**Crystals of three elements: density of states near the Fermi level, formation energy and volume per atom**

r2SCAN-L calculations in VASP supply the density of states near the Fermi level, formation energy and volume per atom for the 12 crystals of three elements of this table. Mean atomic masses come from the chemical formulas, not from the calculations.

| crystal | DOS within 0.2 eV of the Fermi level (states/eV per atom) | formation energy (eV/atom) | mean atomic mass (u) | volume per atom (Å³) |
|---|---|---|---|---|
| Ti3C2N (I4/mmm) | 0.27 | −1.33 | 30.3 | 9.9 |
| CaCuO2 (P4/mmm) | 0.18 | −1.97 | 33.9 | 11.7 |
| CoNiSi2 (Pmc2_1) | 0.33 | −0.43 | 43.4 | 11.8 |
| Y3ZrN4 (Cmmm) | 0.15 | −1.93 | 51.7 | 13.8 |
| NiPdSi2 (Pmc2_1) | 0.26 | −0.39 | 55.3 | 13.5 |
| AlWS4 (Cmmm) | 0.60 | −0.69 | 56.5 | 19.0 |
| TiCu4Ru (F-43m) | 1.04 | −0.03 | 67.2 | 12.7 |
| Co6PdRu (Pmm2) | 1.00 | 0.14 | 70.1 | 11.9 |
| CaCu2Sn2 (Cmcm) | 0.35 | −0.27 | 80.9 | 21.7 |
| CaCu2Sn2 (I4/mmm) | 0.35 | −0.27 | 80.9 | 21.7 |
| Ta2W3C5 (P-6m2) | 0.44 | −0.24 | 97.3 | 10.9 |
| TiTaMo4 (Cmmm) | 0.60 | −0.17 | 102.1 | 16.2 |

At 1.04 states/eV per atom, the density of states near the Fermi level of TiCu4Ru is the highest in the table. That of Y3ZrN4, at 0.15 states/eV per atom, is the lowest. Where the formation energy is higher, the density of states near the Fermi level is usually higher as well. Compared with AlWS4, CaCu2Sn2 (Cmcm) has the higher formation energy (−0.27 eV/atom against −0.69 eV/atom) and still the lower density of states near the Fermi level (0.35 states/eV per atom against 0.60 states/eV per atom).